### Worked example: longitudinal speed of sound, volume per atom and elastic constant C44 of crystals of four elements

The values in the table are not measured but calculated: longitudinal speed of sound, volume per atom and elastic constant C44 for 13 crystals of four elements, obtained with SevenNet-l3i5+D3(BJ) in SevenNet.

```
crystal	structure	longitudinal speed of sound (km/s)	volume per atom (Å³)	C44 (GPa)
Ga2InCuO4	P-6m2	5.36	12.0	20.3
AlInCu2Te4	I-4	3.74	28.3	27.6
La2YScO6	R3	5.87	14.6	55.4
Li2SbOF5	P3_1	4.89	10.9	37.2
Na2La2Si3O10	I4/mmm	5.90	10.6	59.3
Cs2CdS2O6	R-3m	3.46	18.0	15.4
LaLuAl2O6	P4/mmm	6.95	10.3	132.6
GaIn4BN6	P3	5.89	13.0	56.7
NaLaSn2O6	P4/mmm	6.50	13.4	61.6
Al2GaInO6	R3	7.73	9.8	89.0
Li2TaOF5	P3_1	4.51	11.0	40.6
Zn5TeSe2S2	I-4m2	4.41	22.4	31.7
SiGeSn2O8	I-4	6.24	10.3	32.0
```

- As a rule, the elastic constant C44 and the longitudinal speed of sound rise together here, although the rule need not hold for every pair.
- Check La2YScO6 and SiGeSn2O8 for yourself. La2YScO6 has the higher elastic constant C44 (55.4 GPa, against 32.0 GPa for SiGeSn2O8), yet its longitudinal speed of sound (5.87 km/s) is lower than that of SiGeSn2O8 (6.24 km/s).
- Look at Zn5TeSe2S2 (elastic constant C44 31.7 GPa, longitudinal speed of sound 4.41 km/s) and SiGeSn2O8 (elastic constant C44 32.0 GPa, longitudinal speed of sound 6.24 km/s): close in the one, clearly apart in the other.